The table below gives the gap between filled and empty levels and maximum atomic spin moment for 10 point defects in crystals that contain silicon, all of them calculated with PBEsol+D3 in SIESTA. The crystal structures were relaxed beforehand with PBEsol.

| crystal | crystal structure | defect | gap between filled and empty levels (eV) | max. spin moment of an atom (μB) |
|---|---|---|---|---|
| Si3N4 | P31c | N vacancy (site 1 of 4), cell of 27 atoms | 0.33 | 0.385 |
| ZnSiO3 | R32 | Zn vacancy, cell of 39 atoms | 0.00 | 0.227 |
| Si2SnO6 | C2/c | Si vacancy, cell of 35 atoms | 0.28 | 1.210 |
| Mg2SiGeN4 | P2_1 | B-doped, cell of 32 atoms | 0.00 | 0.208 |
| SiGe5N8 | Pm | C-doped, cell of 28 atoms | 0.40 | 0.733 |
| SiCO4 | P2_1 | Al-doped, cell of 24 atoms | 0.00 | 0.184 |
| MgSiP2 | I-42d | P vacancy, cell of 31 atoms | 0.00 | 0.175 |
| Ba2SiO4 | Pnma | La-doped, cell of 28 atoms | 0.08 | 0.544 |
| Si3Ge3N8 | Cc | O-doped, cell of 28 atoms | 0.16 | 0.422 |
| Si5GeN8 | I-4 | N vacancy (next to 3 Si), cell of 27 atoms | 0.00 | 0.286 |

The maximum atomic spin moment and the gap between filled and empty levels broadly go together in this table. A larger maximum atomic spin moment usually comes with a larger gap between filled and empty levels. The trend breaks down for La-doped Ba2SiO4 relative to the N vacancy in Si3N4. Its maximum atomic spin moment is larger, at 0.544 μB against 0.385 μB, but its gap between filled and empty levels is smaller, at 0.08 eV against 0.33 eV.